We calculated the bulk modulus and transverse speed of sound of 8 crystals that contain nitrogen with SevenNet-l3i5. The calculations were run in SevenNet. The results are in the table. The mean atomic mass is fixed by the formula. The calculations do not change it.

| crystal | structure | bulk modulus (GPa) | mean atomic mass (u) | transverse speed of sound (km/s) |
|---|---|---|---|---|
| La4Se3N2 | Pnnm | 60.6 | 91.2 | 2.167 |
| InN | wurtzite | 126.4 | 64.4 | 2.758 |
| SrTaNO2 | P4mm | 134.3 | 62.9 | 3.143 |
| VFe3N | Pm-3m | 151.3 | 46.5 | 2.660 |
| ZrHfTiN3 | I4mm | 250.9 | 59.9 | 3.744 |
| Ta2Nb3N5 | C2/m | 276.6 | 71.1 | 2.719 |
| TiVN2 | Pmm2 | 283.4 | 31.7 | 4.919 |
| TiMoCN | P4/mmm | 302.5 | 42.5 | 4.019 |

Crystals with a higher mean atomic mass mostly have a lower bulk modulus. This is a trend, not a strict rule. Compare Ta2Nb3N5 with SrTaNO2. The mean atomic mass is higher for Ta2Nb3N5 (71.1 u) than for SrTaNO2 (62.9 u). But the bulk modulus of Ta2Nb3N5 (276.6 GPa) is higher than that of SrTaNO2 (134.3 GPa). Taking only the 3 crystals that contain titanium, the mean bulk modulus is 278.9 GPa. Taking all the others, it is 149.8 GPa.